The table gives density and lattice parameter a of 10 crystals of the Cu3Au type that contain platinum. These are calculated values, obtained with MEAM in LAMMPS. The calculations do not give the mean atomic mass. The formula fixes it.

\begin{tabular}{lrrr}
\hline
crystal & density (g/cm³) & mean atomic mass (u) & a (Å) \\
\hline
TiPt3 & 17.140 & 158.28 & 3.9438 \\
AlPt3 & 17.548 & 153.06 & 3.8694 \\
VPt3 & 18.303 & 159.05 & 3.8646 \\
CuPt3 & 18.736 & 162.20 & 3.8597 \\
CoPt3 & 18.649 & 161.04 & 3.8565 \\
FePt3 & 18.742 & 160.27 & 3.8440 \\
NiPt3 & 18.987 & 160.98 & 3.8331 \\
Cu3Pt & 12.591 & 96.43 & 3.7052 \\
Fe3Pt & 11.938 & 90.65 & 3.6948 \\
Ni3Pt & 12.886 & 92.79 & 3.6299 \\
\hline
\end{tabular}

Crystals with a higher density mostly have a higher mean atomic mass as well. FePt3 and CoPt3 go against this. FePt3 has the higher density (18.742 g/cm³ against 18.649 g/cm³), yet its mean atomic mass is lower: 160.27 u against 161.04 u. The same kind of exception occurs for NiPt3 and CuPt3. NiPt3 has the higher density, 18.987 g/cm³ compared with 18.736 g/cm³. Its mean atomic mass, however, is lower, 160.98 u compared with 162.20 u. The density ranges from 11.938 g/cm³ for Fe3Pt to 18.987 g/cm³ for NiPt3.